### The surface energy, density of states near the Fermi level and work function of films that contain hafnium

The table below listed the surface energy, density of states near the Fermi level and work function of 7 films that contain hafnium, all calculated with PBEsol in VASP 6.6.1.

\begin{tabular}{lrrrrr}
\hline
crystal & crystal structure & film & surface energy (J/m²) & DOS within 0.2 eV of the Fermi level (states/eV per atom) & work function (eV) \\
\hline
ZrHf2CN2(010) & Imm2 & 9.1 Å & 1.72 & 0.216 & 2.57 \\
ZrHf3N4(010) & C2/m & 8.0 Å & 3.06 & 0.572 & 3.53 \\
HfSn(11-20) & R-3m & 8.0 Å & 1.25 & 0.521 & 3.74 \\
Hf2V2CN3(010) & C2/m & 4.6 Å & 2.92 & 0.698 & 3.74 \\
ZrHfTi2N2(100) & Cmmm & 3.5 Å & 2.25 & 0.764 & 3.83 \\
HfGaCo(10-10) & P-62m & 6.0 Å & 2.46 & 1.055 & 3.87 \\
HfTiSi4(110) & F222 & 8.5 Å & 2.39 & 0.593 & 4.16 \\
\hline
\end{tabular}

- When the crystals were compared by work function and by density of states near the Fermi level, a larger work function was mostly matched by a higher density of states near the Fermi level.
- Comparing HfTiSi4(110) with ZrHfTi2N2(100) gave a counterexample. The work function of HfTiSi4(110), 4.16 eV, was larger than that of ZrHfTi2N2(100), 3.83 eV, whereas its density of states near the Fermi level, 0.593 states/eV per atom, was lower than the 0.764 states/eV per atom found for ZrHfTi2N2(100).
- Reading down the column, we found the largest work function for HfTiSi4(110) (4.16 eV) and the smallest work function for ZrHf2CN2(010) (2.57 eV).
- The 3 crystals that contain zirconium had a mean work function of 3.31 eV, against 3.88 eV for the rest.